The table below lists the degree of spin polarisation near the Fermi level and maximum atomic spin moment of 7 crystals that contain nitrogen, which I calculated with PBE in FLEUR. Structure relaxation was done earlier, with PBEsol.

| crystal | structure | degree of spin polarisation (%) | max. spin moment of an atom (μB) |
|---|---|---|---|
| Co4N | Pm-3m | 79.02 | 1.90 |
| Ta2CrN3 | P-62m | 57.00 | 1.48 |
| HfTiN2 | P-6m2 | 17.29 | 0.36 |
| ZrVCN | P3m1 | 10.10 | 0.33 |
| NbCr4N5 | Immm | 40.87 | 2.30 |
| ZrCrN2 | P4/mmm | 15.19 | 2.60 |
| HfCrAlN3 | I4mm | 42.70 | 2.17 |

The degree of spin polarisation near the Fermi level ranges from 10.10 % for ZrVCN to 79.02 % for Co4N. Set side by side, the degrees of spin polarisation near the Fermi level and maximum atomic spin moments of these crystals show no clear pattern.